Below are the calculated maximum zone-centre phonon frequency without LO shift and Debye temperature of 8 crystals of two elements. All values were obtained with optB88-vdW in SIESTA 5.4.2.

```
crystal,"max. phonon at Γ, no LO shift (cm⁻¹)",elastic Debye temperature (K)
NbP (I4_1md),381.6,522
CoSi2 (fluorite),316.4,506
AlNi (CsCl type),260.4,504
AlRu (CsCl type),300.7,503
TiPt3 (Cu3Au type),170.0,335
Na2Zn (I4/mcm),275.5,255
IrPb (P6/mmm),158.2,202
NaBi (P4/mmm),164.5,162
```

Crystals with a higher maximum zone-centre phonon frequency without LO shift tend to have a higher Debye temperature. The tendency does not hold for AlRu and AlNi. The maximum zone-centre phonon frequency without LO shift of AlRu is higher, 300.7 cm⁻¹ against 260.4 cm⁻¹, but its Debye temperature, 503 K, is lower than that of AlNi, 504 K. The highest Debye temperature in the table belongs to NbP, at 522 K. The lowest Debye temperature belongs to NaBi, at 162 K.